We calculated the density of states near the Fermi level and net spin moment per atom of 13 films with (010) faces that contain oxygen with PBEsol. The runs were done in the unnamed code. The table shows the results.

```
crystal,crystal structure,film,DOS within 0.2 eV of the Fermi level (states/eV per atom),net moment per atom (μB)
Nb2Cu3O8(010),P-1,14.4 Å,0.328,0.119
TiVO4(010),Pc,4.6 Å,0.345,0.167
CrIn2TeO8(010),Cmmm,3.4 Å,0.347,0.167
NbNiO4(010),P2/c,10.9 Å,0.381,0.172
HfVO4(010),Cmmm,9.9 Å,0.381,0.167
Sr3Fe2O5(010),Immm,7.6 Å,0.441,0.600
TaVO4(010),Cmmm,6.7 Å,0.469,0.333
Hf2V2SO7(010),–,"13 Å, S at the surface",0.541,0.166
NbVO4(010),P2_1/c,7.1 Å,0.556,0.274
Hf2V2SeO7(010),–,"13 Å, Se at the surface",0.562,0.183
Ti2Ru2SO7(010),–,"13 Å, S at the surface",0.569,0.091
Ti2Ru2SeO7(010),–,"13 Å, Se at the surface",0.608,0.118
TiRuO4(010),Cmmm,6.6 Å,0.707,0.143
```

The net spin moment per atom is largest for Sr3Fe2O5(010) (0.600 μB) and smallest for Ti2Ru2SO7(010) (0.091 μB). There is no clear link between the density of states near the Fermi level and the net spin moment per atom here. The mean net spin moment per atom is 0.117 μB for the crystals that contain ruthenium. There are 3 of them. The mean for all other crystals is 0.235 μB.